The table lists the mean nearest-neighbour distance, maximum atomic spin moment and formation energy of 9 crystals of space group I4/m, calculated with PBEsol in VASP 6.6.1.

```
crystal    mean nearest-neighbour distance (Å)  max. spin moment of an atom (μB)  formation energy (eV/atom)
Fe4Ni                                   2.4269                               2.5                       0.041
Ni2Pt12Ru                               2.7038                               0.6                      -0.012
VAu4                                    2.7967                               1.7                      -0.015
Co2NiPt12                               2.6876                               2.0                      -0.031
V4CrN5                                  2.0109                               1.8                      -1.069
CuWPb2O6                                2.0767                               0.5                      -1.478
Ti4CrN5                                 2.0545                               1.8                      -1.670
Sr2CuTeO6                               2.0793                               0.6                      -1.914
Li4MoO4                                 1.9104                               0.4                      -1.949
```

The mean nearest-neighbour distance spans from 1.9104 Å for Li4MoO4 to 2.7967 Å for VAu4. In most cases, the formation energy is higher where the mean nearest-neighbour distance is larger. Compared with V4CrN5, Sr2CuTeO6 has a larger mean nearest-neighbour distance, 2.0793 Å against 2.0109 Å, and nevertheless a lower formation energy, -1.914 eV/atom against -1.069 eV/atom.